The table below lists formation energy and effective hole mass for 8 crystals of space group Cm that contain oxygen, all calculated with PBEsol in VASP.

```
crystal	formation energy (eV/atom)	hole mass (mₑ)
ZrTi3SO7	-2.88	2.3
Sc2In4O9	-2.25	1.2
TiMn2MoO7	-2.11	1.1
In2SiGeO7	-2.03	2.0
Ta4Nb2O15	-2.82	2.0
MgZn7O8	-1.64	0.5
ZrSnPb2O6	-2.04	0.7
Ta2Nb4O15	-2.78	2.0
```

There is a clear tendency in the table for a larger effective hole mass to come with a lower formation energy. Look at In2SiGeO7 and Sc2In4O9 to see that the rule is not strict: In2SiGeO7 has a larger effective hole mass (2.0 mₑ against 1.2 mₑ), but a higher formation energy (-2.03 eV/atom against -2.25 eV/atom). For the effective hole mass, the extremes are ZrTi3SO7 (2.3 mₑ) and MgZn7O8 (0.5 mₑ).